Crystals of three elements: band gaps

For 6 crystals of three elements, the band gaps were computed at the HSE06 level with the unnamed code. The results are collected in the table. Structural relaxation was carried out in advance with PBE+D3(BJ). No calculation is required for the mean atomic mass, which is determined by the formula.

```json
[
  {"crystal": "PbGeO3", "structure": "Cmcm", "mean atomic mass (u)": 65.6, "band gap (eV)": 2.439},
  {"crystal": "MoSeS", "structure": "P-3m1", "mean atomic mass (u)": 69.0, "band gap (eV)": 1.082},
  {"crystal": "W3MoS8", "structure": "Imm2", "mean atomic mass (u)": 75.3, "band gap (eV)": 1.367},
  {"crystal": "TaSbC2", "structure": "R3m", "mean atomic mass (u)": 81.7, "band gap (eV)": 1.134},
  {"crystal": "HfPtTe4", "structure": "P2/m", "mean atomic mass (u)": 147.3, "band gap (eV)": 0.000},
  {"crystal": "Bi2Te2Se", "structure": "R-3m", "mean atomic mass (u)": 150.4, "band gap (eV)": 0.409}
]
```

Crystals with a larger band gap tend to have a lower mean atomic mass. An exception is formed by W3MoS8 and MoSeS: the band gap of W3MoS8 (1.367 eV) is larger than that of MoSeS (1.082 eV), yet its mean atomic mass (75.3 u) is higher than that of MoSeS (69.0 u). The band gap ranges from 0.000 eV for HfPtTe4 to 2.439 eV for PbGeO3.